So what we're looking at is change in volume per atom and distance to the site's neighbours for 8 point defects in crystals that contain germanium, all calculated with LDA in CP2K.

| crystal | crystal structure | defect | change in volume (%) | mean distance to neighbours (Å) |
|---|---|---|---|---|
| Si2Ge | P3m1 | P-doped, cell of 24 atoms | −0.946 | 2.3323 |
| SiGe | Pmna | 12.5% P, −3% biaxial strain in the (001) plane | −0.534 | 2.3512 |
| Si3GeC2 | I-4m2 | P-doped, cell of 30 atoms | −0.295 | 2.2202 |
| Ge | R-3m | 6.25% Ga, +1.6% biaxial strain in the (111) plane | 0.191 | 2.4588 |
| Si3Ge7 | R3m | In-doped, cell of 30 atoms | 1.871 | 2.5431 |
| GeBi2Te2Se2 | R3m | I-doped, cell of 28 atoms | 2.048 | 3.2494 |
| Si3Ge5 | Cm | 16.7% Sb | 4.124 | 2.5832 |
| ZnCu2GeSe4 | I-42m | 12.5% Pb | 5.027 | 2.8021 |

Now compare distance to the site's neighbours with change in volume per atom: crystals with a larger distance to the site's neighbours mostly have a larger change in volume per atom too. Against the trend, P-doped Si2Ge has a larger distance to the site's neighbours than P-doped Si3GeC2, 2.3323 Å against 2.2202 Å, and a change in volume per atom that is smaller, −0.946 % against −0.295 %.